This entry collects electron affinity and ionisation energy for 7 films with (010) faces. The values come from r2SCAN calculations carried out in the unnamed code. The crystal structures were relaxed beforehand with PBEsol.

```json
[
  {"crystal": "Ba2LaTaO6(010)", "crystal structure": "C2/m", "film": "9.1 Å", "electron affinity (eV)": 2.6, "ionisation energy (eV)": 5.25},
  {"crystal": "Si3GeC(010)", "crystal structure": "Cm", "film": "3.5 Å", "electron affinity (eV)": 4.3, "ionisation energy (eV)": 5.31},
  {"crystal": "ZrVSe4(010)", "crystal structure": "Pc", "film": "6.3 Å", "electron affinity (eV)": 5.5, "ionisation energy (eV)": 5.66},
  {"crystal": "SnO2(010)", "crystal structure": "Pbca", "film": "14.5 Å", "electron affinity (eV)": 6.5, "ionisation energy (eV)": 8.49},
  {"crystal": "In4Te3O3(010)", "crystal structure": "Cm", "film": "4.2 Å", "electron affinity (eV)": 4.0, "ionisation energy (eV)": 5.86},
  {"crystal": "SrTaNO2(010)", "crystal structure": "Pmc2_1", "film": "5.7 Å", "electron affinity (eV)": 0.7, "ionisation energy (eV)": 3.79},
  {"crystal": "ZrTiPb2O6(010)", "crystal structure": "Amm2", "film": "12.0 Å", "electron affinity (eV)": 2.8, "ionisation energy (eV)": 5.68}
]
```

The ionisation energy and the electron affinity tend to go up and down together across the table. Si3GeC(010) and ZrTiPb2O6(010) run against this trend. The electron affinity of Si3GeC(010) is larger (4.3 eV versus 2.8 eV), while its ionisation energy is lower (5.31 eV versus 5.68 eV). In terms of ionisation energy, SnO2(010) comes top with 8.49 eV and SrTaNO2(010) bottom with 3.79 eV.